# Calculated change in volume per atom and distance to the site's neighbours for phosphorus-doped crystals

This table lists change in volume per atom and distance to the site's neighbours for 9 phosphorus-doped crystals, all calculated with rVV10 in the unnamed plane-wave code.

```
crystal	crystal structure	defect	change in volume (%)	mean distance to neighbours (Å)
MoSeS	P-6m2	P-doped, cell of 24 atoms	-1.00	2.4097
TaSe2	P6_3/mmc	P-doped, cell of 36 atoms	-0.44	2.4737
BiSbTeSe2	R3m	P-doped, cell of 35 atoms	-1.18	3.0701
TaS2	P6_3/mmc	P-doped, cell of 24 atoms	-0.75	2.4884
Ga8Se5S3	P3m1	P-doped, cell of 48 atoms	-0.30	2.3672
Bi3Se4	R-3m	P-doped, cell of 28 atoms	-1.04	3.0269
GeSb4Te7	P-3m1	P-doped, cell of 48 atoms	-1.50	2.7076
MoO3	P2_1/m	P-doped, cell of 32 atoms	7.79	1.6578
VSe2	CdI2 type	P-doped, cell of 27 atoms	-1.04	2.3633
```

Distance to the site's neighbours and change in volume per atom mostly pull in opposite directions in this table. It doesn't hold for P-doped TaSe2 compared with P-doped VSe2. Its distance to the site's neighbours is larger (2.4737 Å against 2.3633 Å), yet its change in volume per atom, at -0.44 %, is larger than that of P-doped VSe2, at -1.04 %. Of all the crystals listed, P-doped BiSbTeSe2 comes out with the largest distance to the site's neighbours, 3.0701 Å, while P-doped MoO3 has the smallest, 1.6578 Å.